Below are 8 films with (001) faces that contain silicon with their net spin moment per atom and density of states near the Fermi level. Each value was computed in the unnamed plane-wave code at the r2SCAN level. Before these calculations, the geometries were relaxed with PBEsol.

```
crystal,crystal structure,film,net moment per atom (μB),DOS within 0.2 eV of the Fermi level (states/eV per atom)
CoRuSi2(001),P2_1,13.7 Å,0.2,0.32
FeNi3Si4(001),–,"9 Å, Fe at the surface",0.2,0.38
CrCoSi2(001),P2_1,9.0 Å,0.5,0.45
NbMnSi2(001),P2_1,14.3 Å,0.4,0.51
FeMoSi2(001),P2_1,14.0 Å,0.5,0.53
MnSi(001),P2_13,8.9 Å,1.0,0.57
Al2Co3Si(001),–,"12 Å, Si at the surface",0.4,0.59
Fe2Si(001),I4/mmm,8.8 Å,1.4,0.78
```

In most cases, where the net spin moment per atom is larger, the density of states near the Fermi level is higher. The trend fails for CrCoSi2(001) against Al2Co3Si(001). Net spin moment per atom: 0.5 μB and 0.4 μB. Density of states near the Fermi level: 0.45 states/eV per atom and 0.59 states/eV per atom. The density of states near the Fermi level of CrCoSi2(001) is lower despite the larger net spin moment per atom.